Calculated minimum direct gaps across crystals that contain bromine

Calculations with LDA in GPAW 26.7.0 supply the minimum direct gaps of 13 crystals that contain bromine, which the following table sets side by side. The atomic positions and cell shapes are relaxed beforehand with rev-vdW-DF2. One column, the mean atomic mass, stands apart: the formula determines it, not the calculations.

```json
[
  {"crystal": "GaInBr2Cl2", "structure": "C2/m", "minimum direct gap (eV)": 1.8, "mean atomic mass (u)": 69},
  {"crystal": "InAgBrCl", "structure": "Amm2", "minimum direct gap (eV)": 1.7, "mean atomic mass (u)": 85},
  {"crystal": "PbBr2", "structure": "P6_3mc", "minimum direct gap (eV)": 2.3, "mean atomic mass (u)": 122},
  {"crystal": "SnPbBr4", "structure": "C2/m", "minimum direct gap (eV)": 2.0, "mean atomic mass (u)": 108},
  {"crystal": "AlTlBr4", "structure": "C2/m", "minimum direct gap (eV)": 2.8, "mean atomic mass (u)": 92},
  {"crystal": "GaTlBr2Cl2", "structure": "C2/m", "minimum direct gap (eV)": 1.7, "mean atomic mass (u)": 84},
  {"crystal": "InBr3", "structure": "P2_1/c", "minimum direct gap (eV)": 2.1, "mean atomic mass (u)": 89},
  {"crystal": "InBr3", "structure": "R-3", "minimum direct gap (eV)": 2.3, "mean atomic mass (u)": 89},
  {"crystal": "GaSBr", "structure": "Pmmn", "minimum direct gap (eV)": 1.3, "mean atomic mass (u)": 61},
  {"crystal": "PbBr2", "structure": "Cmce", "minimum direct gap (eV)": 2.3, "mean atomic mass (u)": 122},
  {"crystal": "BiBr3", "structure": "P2_1/c", "minimum direct gap (eV)": 2.5, "mean atomic mass (u)": 112},
  {"crystal": "SnBr2", "structure": "Pnma", "minimum direct gap (eV)": 2.3, "mean atomic mass (u)": 93},
  {"crystal": "GaAgBr2Cl2", "structure": "C2/m", "minimum direct gap (eV)": 1.2, "mean atomic mass (u)": 68}
]
```

Where the minimum direct gap is larger, the mean atomic mass tends to be higher too. With a minimum direct gap of 2.8 eV, AlTlBr4 outranks PbBr2 (P6_3mc) at 2.3 eV. Its mean atomic mass, however, comes out lower: 92 u for AlTlBr4 against 122 u for PbBr2 (P6_3mc). The 4 crystals that contain gallium have a mean minimum direct gap of 1.5 eV, while the others average 2.3 eV. No crystal here has a minimum direct gap above that of AlTlBr4, 2.8 eV, and none falls below that of GaAgBr2Cl2, 1.2 eV.